The table below lists the distance to the site's neighbours and change in volume per atom of 7 point defects in crystals that contain indium, all calculated with LDA in CP2K.

```
crystal     crystal structure                      defect  mean distance to neighbours (Å)  change in volume (%)
AgInTe2                 P-4m2  Ga-doped, cell of 32 atoms                           2.6495                 −1.22
GaInAs2                 P-4m2                    12.5% Sn                           2.6031                  0.86
Ga3In2Sb5                Imm2                      10% Ge                           2.4502                 −2.54
AlGa2InAs4                 Pm  Si-doped, cell of 32 atoms                           2.4037                  0.58
InBPN                    P3m1                      25% Sn                           2.2504                  5.24
AlGa2In3N6               P3m1   O-doped, cell of 48 atoms                           2.1060                  0.29
In6As5N                  P31m  Al-doped, cell of 36 atoms                           1.8791                 −1.52
```

For this set of crystals, the distance to the site's neighbours neither rises nor falls in any recognisable way with the change in volume per atom. As for the change in volume per atom, the two ends of the range are marked by InBPN with 25% Sn with 5.24 % and by Ga3In2Sb5 with 10% Ge with −2.54 %.